For 10 crystals of space group I-42m, the band gap and volume per atom were calculated with WC using SIESTA, and the results are collected in the table below. Of the quantities tabulated, only the mean atomic mass is obtained from the formula rather than calculated.

```
crystal    mean atomic mass (u)  band gap (eV)  volume per atom (Å³)
K3TaO8                    35.52           3.07                 14.76
NaLaSn2O6                 49.53           1.51                 13.19
NiCu2SnS4                 54.09           0.00                 18.73
Cs3TaO8                   58.97           3.14                 18.04
NaLaHf2O6                 61.49           3.89                 13.19
ZrHf3O8                   62.89           4.32                 10.96
ZnAu2SiS4                 76.96           0.46                 20.43
ZnAu2GeS4                 82.52           0.00                 21.25
BeHg3O4                   84.35           0.00                 13.88
ZnAu2SnS4                 88.28           0.00                 22.61
```

Crystals with a larger volume per atom tend, on the whole, to have a smaller band gap. One departure from the trend involves ZnAu2SiS4 and BeHg3O4. The volume per atom is 20.43 Å³ for ZnAu2SiS4 and 13.88 Å³ for BeHg3O4, whereas the band gap is 0.46 eV and 0.00 eV respectively, so the band gap of ZnAu2SiS4 is larger despite its larger volume per atom. The comparison of Cs3TaO8 with NaLaSn2O6 gives a further counter-example. The volume per atom of Cs3TaO8 is larger (18.04 Å³ versus 13.19 Å³), yet its band gap is larger, at 3.14 eV as opposed to 1.51 eV.